**Calculated transverse speed of sound, band gap and mean nearest-neighbour distance for crystals of four elements**

Below are 12 crystals of four elements. For each one, the table gives transverse speed of sound, band gap and mean nearest-neighbour distance. The values come from PBE calculations in CP2K.

| crystal | transverse speed of sound (km/s) | band gap (eV) | mean nearest-neighbour distance (Å) |
|---|---|---|---|
| LaYB4C4 (P4/m) | 4.9 | 0.000 | 1.780 |
| AlBPN (Pmc2_1) | 5.6 | 0.926 | 1.787 |
| HfGe2SnO8 (C222) | 3.0 | 1.633 | 1.958 |
| HfZn2GeO6 (R3) | 3.5 | 2.802 | 1.962 |
| LiTa2AgO6 (R32) | 3.1 | 2.015 | 2.045 |
| LuGaIn2O6 (P-6m2) | 2.8 | 1.249 | 2.097 |
| Zn2Ge2As3P (C2) | 2.7 | 0.168 | 2.426 |
| RbKCd2F6 (Fm-3m) | 2.3 | 3.066 | 2.438 |
| Al6SbAs3P2 (P31m) | 3.4 | 1.638 | 2.451 |
| Cs2NiPd2Se4 (Fmmm) | 1.0 | 0.689 | 2.707 |
| ZrTiPd2Sn2 (P-4m2) | 2.5 | 0.504 | 2.736 |
| K2LaAlTe4 (C2/m) | 1.8 | 0.255 | 3.121 |

The highest transverse speed of sound in the table belongs to AlBPN. The lowest belongs to Cs2NiPd2Se4. Sort the crystals by mean nearest-neighbour distance. The transverse speed of sound then mostly falls along the list. So a larger mean nearest-neighbour distance tends to go with a lower transverse speed of sound. The tendency does not hold for Al6SbAs3P2 and LuGaIn2O6. The mean nearest-neighbour distance is 2.451 Å for Al6SbAs3P2 and 2.097 Å for LuGaIn2O6. The transverse speed of sound is 3.4 km/s for Al6SbAs3P2 and 2.8 km/s for LuGaIn2O6, so higher for Al6SbAs3P2. Split the table in two. The 3 crystals that contain phosphorus have a mean transverse speed of sound of 3.9 km/s. The rest have a mean of 2.8 km/s.